### Data on crystals that contain tin: effective electron mass, formation energy and volume per atom

For 8 crystals that contain tin, the effective electron mass, formation energy and volume per atom given here were obtained from PBEsol calculations carried out with VASP.

```
crystal     structure  electron mass (mₑ)  formation energy (eV/atom)  volume per atom (Å³)
Ca2HfSnO6        Amm2                0.38                       -2.82                  13.4
Ba3HfSn2O9       Cmmm                0.28                       -2.72                  14.2
BaCaSn2O6       Fm-3m                0.19                       -2.26                  13.5
HfGe2SnO6        P4/m                0.35                       -1.82                  12.5
Rb2SnBrCl5       I4mm                0.44                       -1.52                  29.4
CdSnH2O4           Pm                0.24                       -1.38                  10.1
Si2SnPbS6          R3                0.68                       -0.41                  26.4
Ge5SnN8          R-3m                0.18                       -0.06                  10.5
```

The volume per atom and the effective electron mass tend to rise together: where the volume per atom is larger, the effective electron mass is mostly larger too. This is not without exceptions. Ba3HfSn2O9, whose volume per atom of 14.2 Å³ is larger than that of Ca2HfSnO6 (13.4 Å³), has an effective electron mass of 0.28 mₑ, which is smaller than the 0.38 mₑ of Ca2HfSnO6. BaCaSn2O6 and HfGe2SnO6 likewise depart from the tendency, since BaCaSn2O6 has the larger volume per atom (13.5 Å³ versus 12.5 Å³) while its effective electron mass of 0.19 mₑ is smaller than the 0.35 mₑ found for HfGe2SnO6. At one end of the range stands Si2SnPbS6, whose effective electron mass of 0.68 mₑ is the largest in the table, and at the other end Ge5SnN8, with 0.18 mₑ. Among the 5 crystals that contain oxygen, the effective electron mass averages 0.29 mₑ, whereas the others give a mean of 0.43 mₑ.